**Band gap and ionisation energy of films with (001) faces**

This table holds the band gap and ionisation energy that I calculated for 6 films with (001) faces. The calculations were done with PBE+D3(BJ) in GPAW 26.7.0. The crystal structures were relaxed beforehand with PBE.

| crystal | crystal structure | film | band gap (eV) | ionisation energy (eV) |
|---|---|---|---|---|
| Ge3SeO5(001) | – | 11 Å, Se at the surface | 1.25 | 6.32 |
| SiO2(001) | rutile | 5.4 Å | 4.19 | 7.85 |
| SnO2(001) | rutile | 9.7 Å | 0.28 | 6.25 |
| AlInO3(001) | C2/m | 17.6 Å | 0.87 | 6.30 |
| RbF(001) | rock salt | 23.0 Å | 4.88 | 5.68 |
| GeO2(001) | rutile | 8.7 Å | 0.43 | 7.01 |

I find the largest band gap for RbF(001) (4.88 eV) and the smallest for SnO2(001) (0.28 eV). No clear connection between the band gap and the ionisation energy shows up in these results.